## Results for point defects in crystals that contain strontium: defect formation energy and maximum shift of a host atom

MACE-MPA-0+D3(BJ) calculations in MACE gave the defect formation energy and maximum shift of a host atom listed here for 7 point defects in crystals that contain strontium.

```
crystal     crystal structure                                     defect  defect formation energy (eV)  max. shift of a host atom (Å)
BaSrHfTiO6              F-43m        Sr-on-Hf antisite, cell of 40 atoms                         7.388                          0.634
Sr2HfSnO6                I4/m  O vacancy (6-fold site), cell of 29 atoms                         5.796                          0.286
SrTiO3                   Amm2  O vacancy (5-fold site), cell of 29 atoms                         5.263                          0.237
Sr3As2O8                 R-3m  O vacancy (2-fold site), cell of 51 atoms                         3.039                          0.295
SrCaTeS                   R3m        Sr-on-Ca antisite, cell of 28 atoms                        −0.001                          0.072
SrSb2O6                 P-31m          Sr interstitial, cell of 28 atoms                        −0.433                          0.405
Sr4SiIBr3               P-43m        Br-on-Si antisite, cell of 36 atoms                        −2.398                          0.584
```

Sorting by defect formation energy gave no clear order in maximum shift of a host atom. The highest defect formation energy was found for the Sr-on-Hf antisite in BaSrHfTiO6, at 7.388 eV. The lowest defect formation energy was that of the Br-on-Si antisite in Sr4SiIBr3, at −2.398 eV.

Defect energies are for neutral defects, with atoms taken from or given to the pure elements.